Quantum ESPRESSO 7.5 calculations at the LDA level gave the band gap and volume per atom of the 10 crystals that contain beryllium listed here. No calculation enters the mean atomic mass, which follows from the formula.

| crystal | mean atomic mass (u) | band gap (eV) | volume per atom (Å³) |
|---|---|---|---|
| BeH2 (rutile) | 4 | 3.3 | 5.4 |
| Be2C (antifluorite) | 10 | 1.2 | 6.5 |
| BeNi (CsCl type) | 34 | 0.0 | 8.4 |
| HfBe5 (P6/mmm) | 37 | 0.0 | 9.7 |
| ZrHfBe10 (P6/mmm) | 30 | 0.0 | 9.8 |
| Be2AlRh3 (P-3m1) | 59 | 0.0 | 11.2 |
| BeAl (WC type) | 18 | 0.0 | 12.3 |
| BeSe (NiAs type) | 44 | 0.5 | 14.1 |
| Be2TeS (P-4m2) | 44 | 1.4 | 17.4 |
| BeHgS2 (R3m) | 68 | 0.8 | 18.7 |

No clear trend links band gap and mean atomic mass across these crystals.

LDA usually gives band gaps below the measured values. Because LDA usually underestimates volumes slightly, the resulting densities are slightly too high.